**Crystals of space group Cmmm: Young's modulus, bulk modulus, density and mean nearest-neighbour distance**

We calculated the Young's modulus, bulk modulus, density and mean nearest-neighbour distance of 15 crystals of space group Cmmm. The method was SevenNet-l3i5, and the program was SevenNet.

| crystal | Young's modulus (GPa) | bulk modulus (GPa) | density (g/cm³) | mean nearest-neighbour distance (Å) |
|---|---|---|---|---|
| NbRu3O8 | 176.09 | 250.0 | 6.5 | 1.99 |
| Al3InN4 | 270.61 | 239.6 | 5.4 | 2.08 |
| CrGeO4 | 238.39 | 220.2 | 5.3 | 1.90 |
| TaV3O8 | 195.56 | 206.5 | 5.8 | 1.96 |
| HfTi2NbO8 | 225.63 | 204.0 | 5.9 | 2.01 |
| Al8CoCuRh2Ru4 | 164.41 | 189.0 | 7.4 | 2.57 |
| YTaO4 | 190.01 | 171.8 | 6.8 | 2.04 |
| LaZnPt4 | 104.37 | 147.0 | 14.5 | 2.73 |
| RuPbO4 | 143.78 | 110.9 | 7.9 | 2.02 |
| SrLi2TaNbO7 | 174.56 | 108.8 | 5.5 | 2.05 |
| LaAl2Ni | 85.02 | 79.1 | 5.1 | 2.65 |
| Ge4TeSe3 | 82.56 | 53.2 | 5.7 | 2.85 |
| RbKFe4As4 | 57.03 | 48.3 | 5.2 | 2.57 |
| Sn4TeSe3 | 56.51 | 45.1 | 6.0 | 3.04 |
| Pb4TeSe3 | 53.72 | 43.1 | 7.9 | 3.12 |

There is a tendency for Young's modulus and bulk modulus to move in the same direction. Crystals with a higher Young's modulus mostly show a higher bulk modulus. An example against the trend is HfTi2NbO8. Its Young's modulus of 225.63 GPa exceeds the 176.09 GPa of NbRu3O8. Its bulk modulus of 204.0 GPa is nonetheless lower than that of NbRu3O8, which is 250.0 GPa.

SrLi2TaNbO7 and LaZnPt4 form another exception. The Young's modulus of SrLi2TaNbO7 (174.56 GPa) is higher than that of LaZnPt4 (104.37 GPa). The bulk modulus of SrLi2TaNbO7 (108.8 GPa) is, however, lower than that of LaZnPt4 (147.0 GPa). The Young's modulus drops steadily along Ge4TeSe3 82.56 GPa, Sn4TeSe3 56.51 GPa, Pb4TeSe3 53.72 GPa. Only one element changes, moving down a single group. NbRu3O8 and SrLi2TaNbO7 have nearly the same Young's modulus, at 176.09 GPa and 174.56 GPa. Their bulk moduli differ clearly, at 250.0 GPa and 108.8 GPa.